Crystals that contain aluminium and their volume per atom, formation energy and net spin moment per atom

The following table gives the volume per atom, formation energy and net spin moment per atom of 10 crystals that contain aluminium, as calculated with PBE+U in VASP. Values of the mean atomic mass were taken from the chemical formula and did not come from the calculations.

\begin{tabular}{lrrrrr}
\hline
crystal & structure & mean atomic mass (u) & volume per atom (Å³) & formation energy (eV/atom) & net moment per atom (μB) \\
\hline
Eu2Al3Au6 & R-3c & 142 & 20.9 & -0.66 & 0.0 \\
AlNi2AsO6 & Cmcm & 32 & 13.0 & -1.77 & 0.0 \\
Gd2Al9RhRu2 & Cmcm & 62 & 17.1 & -0.68 & 0.0 \\
Ba2AlNiF9 & P2\_1 & 41 & 14.5 & -3.71 & 0.2 \\
Cs2Cr2Al2O7 & Imm2 & 41 & 19.4 & -2.27 & 0.3 \\
Sr2MnAlO5 & Ima2 & 37 & 13.2 & -2.90 & 0.4 \\
LaGd2Al4Au4 & Immm & 123 & 22.1 & -0.68 & 1.4 \\
EuAlBrO2 & C2/m & 58 & 18.8 & -3.07 & 1.4 \\
Eu2AlRu2 & Cmce & 107 & 22.9 & -0.08 & 2.8 \\
Eu5Al2Ru3 & I2\_13 & 112 & 25.5 & -0.01 & 3.5 \\
\hline
\end{tabular}

- The volume per atom and the mean atomic mass tended to rise together: where the volume per atom was larger, the mean atomic mass was usually higher as well.
- An exception to this tendency was Cs2Cr2Al2O7: its volume per atom was larger than that of Gd2Al9RhRu2 (19.4 Å³ against 17.1 Å³), yet its mean atomic mass was lower (41 u against 62 u).
- Among these crystals, AlNi2AsO6 had the smallest volume per atom (13.0 Å³) and Eu5Al2Ru3 the largest (25.5 Å³).